**Computed minimum direct gap and electron affinity of films with (100) faces that contain oxygen**

This table holds calculated values, not measured ones: the minimum direct gap and electron affinity of 13 films with (100) faces that contain oxygen, obtained with SCAN in VASP. The geometries were fixed in advance by a relaxation with r2SCAN, and these calculations used them as they were.

| crystal | crystal structure | film | minimum direct gap (eV) | electron affinity (eV) |
|---|---|---|---|---|
| ZrSiGe2O8(100) | Cmmm | 9.3 Å | 1.407 | 5.78 |
| Ba2SnPbO6(100) | I4/m | 11.8 Å | 0.583 | 5.69 |
| ZrHfTi2O8(100) | Imm2 | 10.1 Å | 2.030 | 5.41 |
| MgTaNbO6(100) | P-42_1m | 9.5 Å | 3.216 | 5.09 |
| SiGeO4(100) | Cmmm | 12.1 Å | 3.520 | 4.94 |
| Cd2Sn3O8(100) | C2/m | 10.6 Å | 2.151 | 4.44 |
| LiGaO2(100) | Pna2_1 | 8.1 Å | 2.365 | 3.59 |
| Sr2TiSnO6(100) | I4/m | 11.2 Å | 3.086 | 3.48 |
| CO2(100) | P4_12_12 | 8.1 Å | 5.379 | 3.40 |
| HfO2(100) | Pca2_1 | 10.4 Å | 4.588 | 2.86 |
| Sr2TaGaO6(100) | I4/m | 11.1 Å | 3.710 | 2.42 |
| Li2SO4(100) | P2_1/c | 8.1 Å | 6.646 | 0.88 |
| K2HBrO(100) | P2_1/m | 6.3 Å | 3.942 | 0.77 |

A larger minimum direct gap usually goes with a smaller electron affinity here. MgTaNbO6(100) and Cd2Sn3O8(100) go against this: with 3.216 eV against 2.151 eV, MgTaNbO6(100) has the larger minimum direct gap, while its electron affinity (5.09 eV) is larger than that of Cd2Sn3O8(100) (4.44 eV). Another case I want to point out involves SiGeO4(100) and LiGaO2(100). I obtain a minimum direct gap of 3.520 eV for SiGeO4(100) and 2.365 eV for LiGaO2(100), so SiGeO4(100) has the larger minimum direct gap. The electron affinity of SiGeO4(100), however, is larger, with 4.94 eV for SiGeO4(100) against 3.59 eV for LiGaO2(100). Of all the crystals here, Li2SO4(100) has the largest minimum direct gap (6.646 eV), while Ba2SnPbO6(100) has the smallest (0.583 eV).